The table below lists the lattice parameter a and shear modulus of 14 crystals of space group Pmm2 that contain phosphorus. All values were calculated with PET-OMat-S in UPET 0.3.1.

```
crystal,a (Å),shear modulus (GPa)
Al3BAsP3,3.7274,50.94
Al2GaInAsP3,4.0090,39.89
Al5InAs4P2,4.0433,38.91
AlGaIn2P4,4.0418,37.47
Al2In2AsP3,4.0742,36.18
AlGaIn2AsP3,4.0884,35.84
Ga3SbAsP,4.1214,35.70
Al6Sb3As2P,4.1992,33.16
Al2In4As3P3,4.1667,32.25
Ga2In2As3P,4.1639,31.19
CaCdPCl,4.4315,22.34
Cu3AsP,3.7641,18.55
SrCdPCl,4.8357,14.26
MgCdPCl,4.3751,13.21
```

Where the lattice parameter a is larger, the shear modulus is usually lower. Compare AlGaIn2AsP3 with Cu3AsP. The lattice parameter a is 4.0884 Å for AlGaIn2AsP3 and 3.7641 Å for Cu3AsP. The shear modulus, however, is 35.84 GPa for AlGaIn2AsP3 and 18.55 GPa for Cu3AsP, so it is higher for AlGaIn2AsP3. The 3 crystals that contain cadmium have a mean shear modulus of 16.60 GPa. The others average 35.46 GPa.

A calculation of this kind does not prove that a crystal can be made. Some of the crystals here exist only on paper.